Using Quantum ESPRESSO, the net spin moments per atom of the 7 crystals that contain oxygen collected in this table were computed with AM05. Prior to computing the properties, each structure was relaxed with r2SCAN. Mean atomic masses were obtained from the formulas and are not outputs of the calculations.

```
crystal      structure  net moment per atom (μB)  mean atomic mass (u)
VCrO4             Cmcm                      0.50                    28
TiV3O8            P2/m                      0.25                    27
ZrHfNbVO8          I-4                      0.17                    45
BaNi4O8           R-3m                      0.14                    38
K2SrNiN6O12       Fm-3                      0.09                    23
TiVO4             Pnc2                      0.17                    27
HfVO4               Pc                      0.17                    49
```

The smallest net spin moment per atom is found for K2SrNiN6O12 (0.09 μB), the largest net spin moment per atom for VCrO4 (0.50 μB). Comparing the mean atomic mass with the net spin moment per atom across the table reveals no systematic trend.